**Formation energy and density of states near the Fermi level across crystals of space group P-3m1 that contain arsenic**

For 8 crystals of space group P-3m1 that contain arsenic we calculated the formation energy and density of states near the Fermi level with PBEsol in GPAW 26.7.0, and the table collects those values.

```
crystal     formation energy (eV/atom)  DOS within 0.2 eV of the Fermi level (states/eV per atom)
NbMnAs2                        -0.4478                                                        0.6
In3Sb2As                       -0.0175                                                        0.5
BaSrPt2As2                     -0.9693                                                        0.7
As3Se2S                         0.0845                                                        0.5
VMnAs2                         -0.3508                                                        0.8
Sr2NbAsTe6                     -0.5725                                                        0.5
VFeAs2                         -0.3288                                                        0.9
CrNiAs2                        -0.2164                                                        0.8
```

For formation energy, the two ends are As3Se2S at 0.0845 eV/atom and BaSrPt2As2 at -0.9693 eV/atom. For formation energy and density of states near the Fermi level, there's no clear pattern across the table.